## Point defects in crystals that contain oxygen: gap between filled and empty levels and maximum atomic spin moment

The table below lists gap between filled and empty levels and maximum atomic spin moment for 11 point defects in crystals that contain oxygen, all calculated with LDA in GPAW 26.7.0. For the structures themselves, a prior relaxation with PBEsol was used.

```
crystal,crystal structure,defect,gap between filled and empty levels (eV),max. spin moment of an atom (μB)
Al2O3,C2/m,5.56% N,1.071,0.278
SnC3O8,C2,"Ga-doped, cell of 24 atoms",0.366,0.215
HfSiO4,F-43m,"Bi-doped, cell of 24 atoms",0.323,0.140
SiO2,P3_221,16.7% N,0.210,0.283
Ga4SiSnO10,Amm2,10% N,0.058,0.280
TiGeO3,–,"Al-doped, sheet, cell of 30 atoms",0.017,0.121
Ti3GeO8,C222,12.5% N,0.000,0.231
GeSn3O8,Pmmm,"P-doped, cell of 24 atoms",0.000,0.242
Ba4Ta2O9,P6_3/m,"Ba vacancy (site 2 of 3), cell of 29 atoms",0.000,0.191
Sr2HfTiO6,I4/m,16.7% N,0.000,0.252
La5LuO9,Cm,11.1% N,0.000,0.259
```

For these crystals, knowing the gap between filled and empty levels tells you little about the maximum atomic spin moment.